The table lists effective electron mass, minimum direct gap, density and volume per atom for 14 crystals of three elements. All values were calculated with PBEsol in Quantum ESPRESSO 7.5.

| crystal | structure | electron mass (mₑ) | minimum direct gap (eV) | density (g/cm³) | volume per atom (Å³) |
|---|---|---|---|---|---|
| AlB4N5 | R3m | 0.496 | 3.793 | 3.45 | 6.744 |
| Li3NbO8 | I-42m | 0.880 | 2.485 | 3.19 | 10.499 |
| CaPdF4 | I4/mcm | 1.627 | 0.998 | 4.62 | 13.321 |
| GaIn2N3 | Immm | 0.087 | 0.399 | 8.15 | 11.586 |
| LiYO2 | I4_1/amd | 0.477 | 4.363 | 4.23 | 12.545 |
| K4PbI6 | Pbam | 0.813 | 3.063 | 4.23 | 40.115 |
| B5As2P3 | R3m | 0.304 | 2.565 | 3.98 | 12.377 |
| MgCd2Te3 | I-4m2 | 0.097 | 1.138 | 5.14 | 34.026 |
| TiNiSi | half-Heusler | 0.875 | 1.286 | 5.33 | 13.989 |
| GeSnO4 | I4_1/a | 0.162 | 1.255 | 6.80 | 10.393 |
| NaSbN2 | R-3m | 0.191 | 1.915 | 5.68 | 12.627 |
| SrLi4N2 | I4_1/amd | 0.270 | 1.238 | 2.50 | 13.632 |
| LaScO3 | C2/m | 1.022 | 3.125 | 4.82 | 15.963 |
| CaPbF4 | R-3m | 0.575 | 4.859 | 5.90 | 15.170 |

K4PbI6 has the largest volume per atom in the table, 40.115 Å³. The smallest volume per atom belongs to AlB4N5, with 6.744 Å³. Here the volume per atom says little about the effective electron mass. No clear trend is seen.